This data set lists the density, Debye temperature, volume per atom and bulk modulus of 16 crystals of space group Pm-3m, all calculated with PBE in Quantum ESPRESSO.

| crystal | density (g/cm³) | elastic Debye temperature (K) | volume per atom (Å³) | bulk modulus (GPa) |
|---|---|---|---|---|
| MgNi3C | 6.3 | 456 | 11.14 | 179 |
| Zr3NbN4 | 7.4 | 649 | 11.78 | 262 |
| Li4H3Cl | 1.2 | 708 | 11.54 | 33 |
| Y4PN3 | 5.3 | 547 | 16.94 | 126 |
| Mg3ZnO4 | 4.3 | 751 | 9.77 | 154 |
| Sc4SN3 | 4.0 | 769 | 13.04 | 163 |
| Y4P3N | 4.6 | 456 | 20.96 | 94 |
| YGa3N4 | 6.4 | 575 | 11.46 | 166 |
| Hf3CrN4 | 11.8 | 539 | 11.29 | 252 |
| Hf4CN3 | 13.4 | 519 | 11.93 | 263 |
| Ca3CO | 2.7 | 543 | 18.57 | 64 |
| Sn4Se3S | 5.7 | 248 | 27.07 | 52 |
| ScIn3N4 | 7.3 | 522 | 12.72 | 165 |
| Rb8SeS3 | 2.9 | 153 | 41.12 | 15 |
| Sr4SeO3 | 4.6 | 361 | 21.71 | 62 |
| Sn3PbTe4 | 6.6 | 204 | 33.52 | 41 |

The volumes per atom and Debye temperatures in the table broadly move in opposite directions, so that a crystal with a larger volume per atom usually has a lower Debye temperature. Set against MgNi3C, Sc4SN3 breaks the pattern: with 13.04 Å³ its volume per atom is larger than the 11.14 Å³ of MgNi3C, but with 769 K its Debye temperature is higher than the 456 K of MgNi3C. Averaged over the 3 crystals that contain selenium, the Debye temperature is 254 K. For the remaining crystals the mean is 557 K.